## Maximum atomic spin moment and gap between filled and empty levels across point defects in crystals that contain aluminium

We calculated the maximum atomic spin moment and gap between filled and empty levels for 11 point defects in crystals that contain aluminium, using r2SCAN0 in VASP, and collected the results in the table that follows. All crystal structures had been relaxed with PBEsol before these calculations were run.

```json
[
  {"crystal": "InAlN2", "crystal structure": "P3m1", "defect": "Al vacancy (site 1 of 2), cell of 31 atoms", "max. spin moment of an atom (μB)": 0.593, "gap between filled and empty levels (eV)": 1.5},
  {"crystal": "Ta3Al3N8", "crystal structure": "Pm", "defect": "Al vacancy (site 3 of 3), cell of 41 atoms", "max. spin moment of an atom (μB)": 0.574, "gap between filled and empty levels (eV)": 1.8},
  {"crystal": "Al2In2PN3", "crystal structure": "Pm", "defect": "In vacancy (next to 2 N and 2 P), −2.4% biaxial strain in the (001) plane, cell of 31 atoms", "max. spin moment of an atom (μB)": 0.572, "gap between filled and empty levels (eV)": 2.1},
  {"crystal": "Al2S3", "crystal structure": "R-3c", "defect": "S-on-Al antisite, cell of 30 atoms", "max. spin moment of an atom (μB)": 0.326, "gap between filled and empty levels (eV)": 2.0},
  {"crystal": "KAlGeO4", "crystal structure": "P31c", "defect": "25% Si", "max. spin moment of an atom (μB)": 0.274, "gap between filled and empty levels (eV)": 2.4},
  {"crystal": "InAlSb2", "crystal structure": "P3m1", "defect": "In-on-Sb antisite (next to 1 Al and 3 In), cell of 36 atoms", "max. spin moment of an atom (μB)": 0.253, "gap between filled and empty levels (eV)": 1.2},
  {"crystal": "LiAlS2", "crystal structure": "P3m1", "defect": "Sn-doped, cell of 36 atoms", "max. spin moment of an atom (μB)": 0.242, "gap between filled and empty levels (eV)": 1.7},
  {"crystal": "LiAlO2", "crystal structure": "P3m1", "defect": "Pb-doped, cell of 36 atoms", "max. spin moment of an atom (μB)": 0.217, "gap between filled and empty levels (eV)": 0.0},
  {"crystal": "AlGaP2Se8", "crystal structure": "C2", "defect": "12.5% Cl", "max. spin moment of an atom (μB)": 0.192, "gap between filled and empty levels (eV)": 1.8},
  {"crystal": "AlAs", "crystal structure": "wurtzite", "defect": "Sn-doped, cell of 48 atoms", "max. spin moment of an atom (μB)": 0.117, "gap between filled and empty levels (eV)": 1.0},
  {"crystal": "AlF3", "crystal structure": "R-3c", "defect": "Al interstitial, cell of 33 atoms", "max. spin moment of an atom (μB)": 0.113, "gap between filled and empty levels (eV)": 3.1}
]
```

The Al interstitial in AlF3 comes out with the largest gap between filled and empty levels in the table, 3.1 eV, while Pb-doped LiAlO2 has the smallest, 0.0 eV. As far as this table goes, the maximum atomic spin moment and the gap between filled and empty levels have no clear connection.